rev-vdW-DF2 calculations in CP2K gave the effective hole mass, mean nearest-neighbour distance and band gap listed here for 6 crystals of space group P3m1 that contain phosphorus.

\begin{tabular}{lrrr}
\hline
crystal & hole mass (mₑ) & mean nearest-neighbour distance (Å) & band gap (eV) \\
\hline
Al3SbAsP & 0.25 & 2.4686 & 0.6 \\
Ag2PbPI & 0.36 & 2.7138 & 0.7 \\
K2Pb2SbP & 0.27 & 3.0644 & 0.4 \\
Al5GaAs3P3 & 0.26 & 2.4192 & 1.2 \\
Al5InP6 & 0.38 & 2.3978 & 1.4 \\
K2Sn2SbP & 0.27 & 3.0124 & 0.3 \\
\hline
\end{tabular}

The mean nearest-neighbour distance is largest for K2Pb2SbP, at 3.0644 Å, and smallest for Al5InP6, at 2.3978 Å. Where the mean nearest-neighbour distance is larger, the band gap tends to be smaller. Ag2PbPI goes against this: its mean nearest-neighbour distance is larger than that of Al3SbAsP (2.7138 Å against 2.4686 Å), yet its band gap is larger (0.7 eV against 0.6 eV). Whether every crystal here can be made is not shown by such calculations, and some exist only on paper.